### Crystals with the rock-salt structure and their mean nearest-neighbour distance and density

Set out below are the mean nearest-neighbour distance and density of 14 crystals with the rock-salt structure. Every value was calculated with SevenNet, using SevenNet-l3i5.

```
crystal  mean nearest-neighbour distance (Å)  density (g/cm³)
TlBr                                  3.3789            6.119
LaSb                                  3.2731            6.172
HoSb                                  3.0902            8.066
AsTe                                  2.9684            6.429
ScSb                                  2.9466            5.410
AgBr                                  2.9266            6.220
SiSn                                  2.8298            5.379
ScAs                                  2.7441            4.817
ScP                                   2.6583            3.356
PaC                                   2.5437           12.261
ScN                                   2.2553            4.267
MoN                                   2.1787            8.828
CoO                                   2.1447            6.307
NiO                                   2.1117            6.586
```

Knowing the density of a crystal in this set would tell one little about its mean nearest-neighbour distance. The extremes of mean nearest-neighbour distance are found in TlBr (3.3789 Å) and NiO (2.1117 Å). Down the group, the mean nearest-neighbour distance increases steadily: ScN 2.2553 Å, ScP 2.6583 Å, ScAs 2.7441 Å, ScSb 2.9466 Å.